Listed here are mean nearest-neighbour distance, density of states near the Fermi level and work function for 12 films that contain aluminium. They were obtained from calculations with SIESTA 5.4.2 at the PBE level.

```
crystal	crystal structure	film	mean nearest-neighbour distance (Å)	DOS within 0.2 eV of the Fermi level (states/eV per atom)	work function (eV)
Ti2Al3Si(010)	–	12 Å, Si at the surface	2.736	0.530	3.66
Ti2Al3Ga3(100)	–	8 Å, Al at the surface	2.705	0.732	4.11
CaAlSi(11-20)	P-6m2	8.4 Å	2.699	0.548	3.87
ZnAl2(10-10)	CdI2 type	7.3 Å	2.689	0.449	3.90
Ti2Al3Co(010)	–	12 Å, Co at the surface	2.641	0.922	3.24
AlCu(110)	P4/mmm	8.2 Å	2.605	0.386	4.28
Al4In2Ni3(001)	–	12 Å, In at the surface	2.604	0.540	4.29
Ti2Al3Ru5(110)	–	11 Å, Ti at the surface	2.584	0.703	4.33
AlFe(110)	CsCl type	6.0 Å	2.487	1.297	4.46
AlCo2Ni(100)	I4/mmm	5.3 Å	2.472	1.455	4.23
AlCoNi(11-20)	P3m1	5.2 Å	2.399	1.131	4.01
AlNi2As(100)	Pmn2_1	5.3 Å	2.370	0.719	4.47
```

A larger mean nearest-neighbour distance mostly goes with a smaller work function in this set. Al4In2Ni3(001) and AlCoNi(11-20) do not follow this tendency. Al4In2Ni3(001) has the larger mean nearest-neighbour distance (2.604 Å against 2.399 Å), but its work function (4.29 eV) is larger than that of AlCoNi(11-20) (4.01 eV). Of the crystals listed, AlNi2As(100) has the largest work function, at 4.47 eV, and Ti2Al3Co(010) the smallest, at 3.24 eV. Averaged over the 4 crystals that contain titanium, the work function is 3.83 eV, against 4.19 eV for the remaining crystals.